# Calculated surface energy and mean nearest-neighbour distance of films that contain copper

For 18 films that contain copper, the table gives surface energy and mean nearest-neighbour distance. The values come from SevenNet-0 calculations run in SevenNet.

| crystal | crystal structure | film | surface energy (J/m²) | mean nearest-neighbour distance (Å) |
|---|---|---|---|---|
| Ba2LuCu3O6(101) | P4/mmm | 3.6 Å | 0.65 | 2.0096 |
| ScIn2Cu3O6(010) | C2/m | 14.8 Å | 0.73 | 1.9150 |
| Al3Cu2(10-11) | P-3m1 | 8.8 Å | 0.81 | 2.4714 |
| YCuAs2(100) | P4/nmm | 5.8 Å | 0.90 | 2.6015 |
| InCu3O2(0001) | R-3m | 6.5 Å | 0.24 | 1.9243 |
| BaCuF4(010) | Cmc2_1 | 21.4 Å | 0.27 | 2.1193 |
| Cu4SO(110) | P-43m | 9.6 Å | 0.32 | 1.9941 |
| Ni3CuSn2(11-20) | P-6m2 | 8.6 Å | 0.48 | 2.5247 |
| CoCu(001) | P2/m | 6.1 Å | 1.61 | 2.4415 |
| Al3NiCuIr(110) | P4mm | 8.4 Å | 1.23 | 2.4763 |
| CuAsS(010) | Pnma | 7.5 Å | 0.27 | 2.2574 |
| CoCu3(111) | Cu3Au type | 8.2 Å | 1.42 | 2.5087 |
| Mg2CuAgAs2(001) | P-4m2 | 6.6 Å | 0.37 | 2.8177 |
| GaInCu2O4(11-20) | P-3m1 | 8.0 Å | 0.60 | 1.9006 |
| AlCu(100) | C2/m | 13.9 Å | 1.06 | 2.4553 |
| MnAlInCu(110) | P4mm | 4.2 Å | 1.01 | 2.6289 |
| Cu3AgPt(11-20) | R3m | 8.2 Å | 1.35 | 2.5352 |
| TlCu2Te2(101) | I4/mmm | 7.8 Å | 0.14 | 2.6828 |

The mean nearest-neighbour distance is largest for Mg2CuAgAs2(001) and smallest for GaInCu2O4(11-20), at 2.8177 Å and 1.9006 Å respectively. Mean nearest-neighbour distance does not follow surface energy in any clear way here.